Data set of point defects in crystals that contain carbon: outward shift of the neighbours, defect formation energy and maximum shift of a host atom

This table lists the outward shift of the neighbours, defect formation energy and maximum shift of a host atom of 12 point defects in crystals that contain carbon. All values were calculated with PET-MAD-S 1.6 in UPET 0.3.1.

| crystal | crystal structure | defect | mean outward shift of neighbours (Å) | defect formation energy (eV) | max. shift of a host atom (Å) |
|---|---|---|---|---|---|
| TaNbC | C2/m | Ta-on-Nb antisite, +1.5% biaxial strain in the (11-20) plane, cell of 24 atoms | -0.011 | -0.122 | 0.012 |
| Zr4C3N | R-3m | N-on-C antisite (site 1 of 2), cell of 32 atoms | 0.010 | -1.982 | 0.033 |
| W4MoC5 | Cm | C vacancy (site 4 of 5), cell of 29 atoms | 0.029 | 2.180 | 0.046 |
| YC2 | I4/mmm | Y vacancy, cell of 23 atoms | 0.060 | 3.849 | 0.073 |
| ZrTa3C4 | Pm-3m | C vacancy (next to 6 Ta), cell of 31 atoms | 0.076 | 0.824 | 0.076 |
| Zr2HfCN2 | P3m1 | Hf vacancy, cell of 23 atoms | 0.105 | 5.261 | 0.139 |
| MoSi3C4 | P3m1 | Si-on-Mo antisite, cell of 32 atoms | -0.145 | -0.778 | 0.178 |
| SiC | wurtzite | C-on-Si antisite, cell of 36 atoms | -0.197 | 3.076 | 0.197 |
| In2CO | P3m1 | C vacancy, cell of 35 atoms | 0.065 | -1.481 | 0.350 |
| Si2GeC | P6_3mc | Ge-on-C antisite, cell of 32 atoms | 0.272 | 0.221 | 0.406 |
| TaSiC2 | P3m1 | C vacancy (next to 3 Si and 1 Ta), cell of 35 atoms | -0.148 | 1.874 | 0.482 |
| Ge5C | P3m1 | C vacancy, cell of 23 atoms | -0.204 | 1.143 | 1.145 |

The highest defect formation energy here is that of the Hf vacancy in Zr2HfCN2, 5.261 eV, and the lowest is that of the N-on-C antisite in Zr4C3N, -1.982 eV. Knowing the maximum shift of a host atom of a crystal in this table tells you little about its defect formation energy.

The defects are neutral. Their energies are given for atoms exchanged with the pure elements.